Fermi velocity and density of states near the Fermi level for a set of crystals of two elements

For 9 crystals of two elements, the Fermi velocity and density of states near the Fermi level below were computed with PBE using GPAW 26.7.0. Structures: relaxed with LDA before these calculations. Unlike the other columns, the mean atomic mass is fixed by the formula.

```
crystal	structure	mean Fermi velocity (×10⁵ m/s)	DOS within 0.2 eV of the Fermi level (states/eV per atom)	mean atomic mass (u)
NiPt3	Cu3Au type	3.175	1.547	160.98
W2Mo	P-3m1	7.987	0.495	154.54
MnGa	P4/mmm	5.310	0.447	62.33
IrMo2	fluorite	3.808	0.964	128.04
PbC	WC type	7.773	0.534	109.61
PtBi	NiAs type	9.086	0.448	202.03
ZnAu	R-3m	10.844	0.301	131.18
NbP	rock salt	6.958	0.701	61.94
VP	NiAs type	2.613	0.594	40.96
```

Where the Fermi velocity is higher, the density of states near the Fermi level tends to be lower. W2Mo goes against this: its Fermi velocity is higher than that of MnGa (7.987 ×10⁵ m/s against 5.310 ×10⁵ m/s), yet its density of states near the Fermi level is higher (0.495 states/eV per atom against 0.447 states/eV per atom). IrMo2 is another exception: its Fermi velocity is higher than that of VP (3.808 ×10⁵ m/s against 2.613 ×10⁵ m/s), yet its density of states near the Fermi level of 0.964 states/eV per atom is higher than the 0.594 states/eV per atom of VP. At the extremes of Fermi velocity stand ZnAu with 10.844 ×10⁵ m/s and VP with 2.613 ×10⁵ m/s.